# Scandium vacancies: defect formation energy, outward shift of the neighbours and maximum shift of a host atom

Calculated values (MACE-MPA-0, MACE) of the defect formation energy, outward shift of the neighbours and maximum shift of a host atom for 18 scandium vacancies follow.

\begin{tabular}{lrrrrr}
\hline
crystal & crystal structure & defect & defect formation energy (eV) & mean outward shift of neighbours (Å) & max. shift of a host atom (Å) \\
\hline
Sc2SeC & R3m & Sc vacancy (3-fold site), cell of 27 atoms & -1.360 & 1.9 & 2.49 \\
YSc & WC type & Sc vacancy, −2.4\% biaxial strain in the (0001) plane, cell of 35 atoms & 1.699 & 0.0 & 0.07 \\
ScCu & CsCl type & Sc vacancy, cell of 31 atoms & 1.746 & 0.1 & 0.14 \\
ScAg & CsCl type & Sc vacancy, cell of 31 atoms & 1.853 & 0.1 & 0.09 \\
Sc3Ga8Au3 & Immm & Sc vacancy (18-fold site), cell of 27 atoms & 2.173 & 0.0 & 0.06 \\
ScAlIn2N4 & C2/m & Sc vacancy, cell of 31 atoms & 5.923 & 0.2 & 0.18 \\
Sc3Ga2InN6 & Cm & Sc vacancy (site 2 of 3), cell of 23 atoms & 6.528 & 0.1 & 0.15 \\
ScInN2 & P4/mmm & Sc vacancy, cell of 31 atoms & 6.881 & 0.1 & 0.15 \\
Sc2InN3 & P-3m1 & Sc vacancy, +3\% biaxial strain in the (0001) plane, cell of 23 atoms & 7.087 & 0.1 & 0.14 \\
Sc4InN5 & C2/m & Sc vacancy (site 2 of 2), cell of 29 atoms & 7.220 & 0.2 & 0.18 \\
Sc5AlInN7 & Cm & Sc vacancy (site 4 of 5), cell of 27 atoms & 7.351 & 0.1 & 0.17 \\
YSc2AlN4 & R3m & Sc vacancy (site 2 of 2), cell of 31 atoms & 7.883 & 0.1 & 0.15 \\
YSc5N6 & P-3m1 & Sc vacancy (site 2 of 3), cell of 35 atoms & 8.078 & 0.2 & 0.19 \\
ScGaCu2O4 & P-3m1 & Sc vacancy, cell of 31 atoms & 9.605 & 0.2 & 0.16 \\
Sc2ZnO4 & R3m & Sc vacancy (5-fold site), cell of 27 atoms & 11.390 & 0.2 & 0.56 \\
ScAgO2 & P6\_3/mmc & Sc vacancy, cell of 31 atoms & 11.973 & 0.3 & 0.28 \\
Sc2GaInO6 & R3 & Sc vacancy (site 1 of 2), cell of 39 atoms & 12.391 & 0.2 & 0.26 \\
LiScO2 & I4\_1/amd & Sc vacancy, cell of 31 atoms & 12.937 & 0.2 & 0.37 \\
\hline
\end{tabular}

As a rule, a larger outward shift of the neighbours goes with a larger maximum shift of a host atom, though not in every case. The tendency fails for the Sc vacancy in ScAgO2 and the Sc vacancy in Sc2ZnO4. Although the Sc vacancy in ScAgO2 has the larger outward shift of the neighbours (0.3 Å against 0.2 Å), its maximum shift of a host atom is smaller (0.28 Å against 0.56 Å).

Defect energies: neutral defects, with atoms exchanged with the pure elements.